The table lists density, formation energy and Fermi velocity for 9 crystals that contain tin. All values were calculated at the PBEsol level with VASP 6.6.1.

| crystal | structure | density (g/cm³) | formation energy (eV/atom) | mean Fermi velocity (×10⁵ m/s) |
|---|---|---|---|---|
| CdSnAsN | R3m | 6.337 | 0.33 | 3.9 |
| NbSnC2 | P-4m2 | 6.465 | 0.59 | 4.2 |
| NiAu2Sn | F-43m | 14.372 | 0.00 | 6.5 |
| Ag2PdSn | Heusler | 10.564 | −0.11 | 9.4 |
| AgSn2 | I4/mmm | 8.360 | 0.00 | 9.8 |
| MgCdAgSn | F-43m | 7.157 | 0.00 | 10.6 |
| GaAgSn | I4mm | 8.216 | 0.04 | 10.7 |
| InAu2Sn | P4/mmm | 12.614 | −0.07 | 11.1 |
| Al3Sn | I4/mmm | 4.350 | 0.13 | 13.2 |

The formation energy and the density tend to move in opposite directions. NbSnC2 breaks the pattern when set beside Al3Sn. Its formation energy is higher (0.59 eV/atom against 0.13 eV/atom). Its density, however, is higher (6.465 g/cm³ against 4.350 g/cm³). The highest density in the table belongs to NiAu2Sn, at 14.372 g/cm³. The lowest belongs to Al3Sn, at 4.350 g/cm³.